Calculated values (r2SCAN, the unnamed code) of the electronic permittivity and band gap are tabulated for 9 crystals that contain yttrium.

| crystal | electronic relative permittivity | band gap (eV) |
|---|---|---|
| YScIn2N4 (R-3m) | 8.0 | 2.377 |
| Cs2LiYCl6 (Fm-3m) | 2.8 | 5.463 |
| Ba2YSbO6 (Fm-3m) | 4.0 | 4.759 |
| YHO2 (Pmn2_1) | 3.4 | 5.426 |
| YAlO3 (R-3c) | 3.9 | 5.671 |
| YIn2Cu3O6 (C2/m) | 4.9 | 1.368 |
| YGa2N3 (P-3m1) | 8.4 | 1.584 |
| Y2TaNbO8 (C2) | 4.4 | 4.160 |
| YAlCO (P6_3mc) | 6.7 | 1.675 |

The band gap of YAlO3, 5.671 eV, is the largest band gap in the table. At the other end stands YIn2Cu3O6 with 1.368 eV. A tendency is seen for the band gap to be smaller in crystals whose electronic permittivity is higher. Against the tendency, the band gap of YScIn2N4 is larger than that of YIn2Cu3O6 (2.377 eV against 1.368 eV), although YScIn2N4 has the higher electronic permittivity (8.0 against 4.9).